Minimum direct gap, density and mean nearest-neighbour distance of crystals of two elements

Calculations with r2SCAN in the unnamed code gave the minimum direct gap, density and mean nearest-neighbour distance of 8 crystals of two elements. The table below shows the results. The mean atomic mass depends only on the formula. The calculations do not affect it.

```
crystal         minimum direct gap (eV)  density (g/cm³)  mean nearest-neighbour distance (Å)  mean atomic mass (u)
GeSn (P2_1)                        0.36             6.13                                 2.59                    96
Al2Os (I4/mmm)                     1.46             9.79                                 2.60                    81
LaCl3 (Fm-3m)                      2.86             4.52                                 3.08                    61
La2S3 (P-3m1)                      2.69             4.61                                 2.88                    75
Si3Ge (P-4m2)                      0.85             3.14                                 2.37                    39
Ga2Se3 (Imm2)                      1.20             4.94                                 2.38                    75
Sn2Te5 (C2/m)                      0.70             5.64                                 2.88                   125
SnF3 (Fm-3m)                       3.91             3.54                                 2.03                    44
```

Among these crystals, the density is highest for Al2Os and lowest for Si3Ge. The values are 9.79 g/cm³ and 3.14 g/cm³. The mean atomic mass and the density tend to rise together. A higher mean atomic mass usually goes with a higher density. Sn2Te5 goes against this tendency when set beside Al2Os. Its mean atomic mass is higher (125 u against 81 u). Its density is lower (5.64 g/cm³ against 9.79 g/cm³). The atoms of Sn2Te5 are heavier than those of Al2Os, yet Sn2Te5 is less dense. The reason is their volume. Each atom of Sn2Te5 takes up 36.825 Å³, against 13.801 Å³ for Al2Os. Density is mean atomic mass divided by volume per atom, so the larger volume outweighs the higher mass.